Calculated elastic constant C13, minimum optical phonon frequency, lattice parameter a and bulk modulus of crystals of space group P3m1

The values in the table are not measured but calculated: elastic constant C13, minimum optical phonon frequency, lattice parameter a and bulk modulus for 16 crystals of space group P3m1, obtained with SevenNet-l3i5+D3(BJ) in SevenNet.

```
crystal      C13 (GPa)  min. optical phonon at Γ (cm⁻¹)   a (Å)  bulk modulus (GPa)
CaPb2I6              8                               11  4.5199               12.57
MgCd3Te2Se2         31                               23  4.4545               42.56
Ca2I3Br              8                               17  4.3938               13.82
CuAgI2              28                               22  4.3264               35.74
Zn2Cd5HgSe8         39                               14  4.2427               51.27
GaIn3Te2Se2         14                               14  4.0923               23.23
Al4BiAs3            40                               34  4.0768               60.00
In4Se3S             14                               18  4.0072               30.43
Zn2PCl              14                               60  3.9371               34.01
Ga4TeSe3            14                               15  3.8465               28.78
SnSeS               14                              119  3.7460               32.11
Ga4Se3S             13                               17  3.7350               35.84
Sn4SeS7             11                               16  3.6820               32.80
TiSn2Se3S3          16                               22  3.6566               37.02
TiSnSe3S            20                               27  3.6490               36.69
Mo4SeS7             16                               14  3.1683               60.93
```

Look at Al4BiAs3 (bulk modulus 60.00 GPa, elastic constant C13 40 GPa) and Mo4SeS7 (bulk modulus 60.93 GPa, elastic constant C13 16 GPa): close in the one, clearly apart in the other. Crystals with a higher bulk modulus mostly have a higher elastic constant C13 as well. Check Sn4SeS7 and GaIn3Te2Se2 for yourself. Sn4SeS7 has the higher bulk modulus (32.80 GPa, against 23.23 GPa for GaIn3Te2Se2), yet its elastic constant C13 (11 GPa) is lower than that of GaIn3Te2Se2 (14 GPa). Another exception is found when we compare Ga4Se3S with In4Se3S. The bulk modulus of Ga4Se3S is higher, 35.84 GPa against 30.43 GPa, but its elastic constant C13 is lower: 13 GPa for Ga4Se3S and 14 GPa for In4Se3S.